# Table of band gaps for crystals that contain barium

Calculated quantities: band gaps. Set: 21 crystals that contain barium. Method: optB88-vdW. Program: VASP 6.6.1. The crystal structures were relaxed beforehand with PBEsol. The mean atomic mass follows from the chemical formula and is therefore not an output of the calculations.

```
crystal              mean atomic mass (u)  band gap (eV)
BaAlBO3F2 (P-62c)                    32.6          6.498
Ba3PbS4O12 (Pm)                      47.0          4.327
Ba2ZrSnO6 (Fm-3m)                    58.1          4.166
BaPbS2O6 (P2_1/m)                    50.5          3.704
BaScIO2 (Cmcm)                       68.2          2.945
BaLuIO2 (Cmcm)                       94.2          2.811
BaInIO2 (Cmcm)                       82.2          2.445
BaHfAl2O6 (P4/mmm)                   46.6          2.134
Ba4Ti2PtO10 (Cmce)                   58.8          2.029
BaCaTi2O6 (Pmm2)                     36.9          2.028
BaPIO2 (Cmcm)                        65.4          1.923
BaSrHfTiO6 (P4/nmm)                  54.7          1.843
BaCaTi2O6 (P4/mmm)                   36.9          1.835
Ba3ZrTi2O9 (P4/mmm)                  49.5          1.786
Ba3Ti2PbO9 (Cmmm)                    57.3          1.469
Ba2NiPtO6 (P3m1)                     62.4          0.804
BaLa2HfO6 (P4/mmm)                   69.0          0.000
BaNbMnP2 (I-4m2)                     69.4          0.000
BaCaNb2O6 (P4/mmm)                   45.9          0.000
BaSrNb2O6 (Fm-3m)                    50.7          0.000
BaSi2 (P6/mmm)                       64.5          0.000
```

Mean band gap: 0.000 eV for the 3 crystals that contain niobium, 2.375 eV for the remaining crystals. In this set of crystals, mean atomic mass shows no clear dependence on band gap.